### Formation energy and density of states near the Fermi level of crystals that contain lithium

The formation energy and density of states near the Fermi level were calculated for 11 crystals that contain lithium. The method is PBEsol. The program is VASP. Note on the mean atomic mass: it is taken from the formula. It was not calculated.

| crystal | formation energy (eV/atom) | DOS within 0.2 eV of the Fermi level (states/eV per atom) | mean atomic mass (u) |
|---|---|---|---|
| Li8S (Immm) | −0.34 | 0.345 | 9.7 |
| LiMg7 (P-6m2) | −0.02 | 0.368 | 22.1 |
| LiMoC2 (R-3m) | 0.58 | 0.366 | 31.7 |
| Li3Cu3AsP (P3m1) | −0.37 | 0.066 | 39.7 |
| LiCuAsCl (Pmmn) | −0.71 | 0.218 | 45.2 |
| Li4GaIn2Sb (R-3m) | −0.33 | 0.310 | 56.1 |
| LiCd (Fd-3m) | −0.27 | 0.326 | 59.7 |
| Li2InCd (Heusler) | −0.29 | 0.281 | 60.3 |
| LiIn (R-3m) | −0.20 | 0.448 | 60.9 |
| Li2GaAu (F-43m) | −0.52 | 0.296 | 70.1 |
| LiSnBi (half-Heusler) | −0.09 | 0.360 | 111.5 |

Crystals with a higher density of states near the Fermi level mostly have a higher formation energy. The tendency does not hold for Li8S and Li2InCd. The density of states near the Fermi level of Li8S is higher (0.345 states/eV per atom, against 0.281 states/eV per atom for Li2InCd). Its formation energy is lower (−0.34 eV/atom, against −0.29 eV/atom).

The density of states near the Fermi level ranges from 0.066 states/eV per atom for Li3Cu3AsP to 0.448 states/eV per atom for LiIn. LiMg7 and LiMoC2 have nearly the same density of states near the Fermi level, 0.368 states/eV per atom and 0.366 states/eV per atom. Their formation energy differs clearly: −0.02 eV/atom against 0.58 eV/atom.